**Calculated band gap and formation energy of crystals of 5 elements**

The table lists the band gap and formation energy of 18 crystals of 5 elements, calculated with PBE in VASP.

| crystal | band gap (eV) | formation energy (eV/atom) |
|---|---|---|
| BaSr2MgSi2O8 (P-3m1) | 4.75 | -2.99 |
| Sc4Al2GaInO12 (R3) | 3.71 | -2.90 |
| BaSr2Hf4PbO12 (I4/mmm) | 3.49 | -3.18 |
| CaHfSnPbO6 (F-43m) | 3.23 | -2.35 |
| BaCaLuAsO6 (P4_2/mmc) | 3.09 | -2.57 |
| CsRbCaZnBr6 (F-43m) | 2.54 | -1.65 |
| NaCa2LaTi4O12 (P-42m) | 1.88 | -3.10 |
| KNaTaNbO6 (Pmm2) | 1.88 | -2.60 |
| ScGaSb2Te5Se (Pm) | 0.46 | -0.44 |
| Ge6Sn3Te3Se2S4 (Cm) | 0.38 | -0.21 |
| Cd3Pb3Te3SeS2 (Cm) | 0.27 | -0.40 |
| TiAl8Co4NiPt2 (Imm2) | 0.00 | -0.62 |
| KCaNbWO6 (F-43m) | 0.00 | -2.47 |
| Ba4TiNbSn2O12 (I4/mmm) | 0.00 | -2.58 |
| Al2Ga3InAs5N (Cm) | 0.00 | -0.25 |
| AlIn4B3Sb4As4 (Imm2) | 0.00 | 0.20 |
| Ba2Pd4SbAsP2 (I4mm) | 0.00 | -0.75 |
| AlGaIn3As3N2 (Cm) | 0.00 | -0.15 |

The formation energy ranges from -3.18 eV/atom for BaSr2Hf4PbO12 to 0.20 eV/atom for AlIn4B3Sb4As4. A larger band gap is, for most entries, accompanied by a lower formation energy. One exception concerns ScGaSb2Te5Se and Ba4TiNbSn2O12. The band gap is larger for ScGaSb2Te5Se (0.46 eV) than for Ba4TiNbSn2O12 (0.00 eV), whereas the formation energy is higher for ScGaSb2Te5Se (-0.44 eV/atom) than for Ba4TiNbSn2O12 (-2.58 eV/atom). Among the entries, 9 crystals contain oxygen. Their mean formation energy is -2.75 eV/atom, against -0.47 eV/atom for the rest of the table.

The band gaps obtained here with PBE are expected to be smaller than measured ones, as is usual for this method.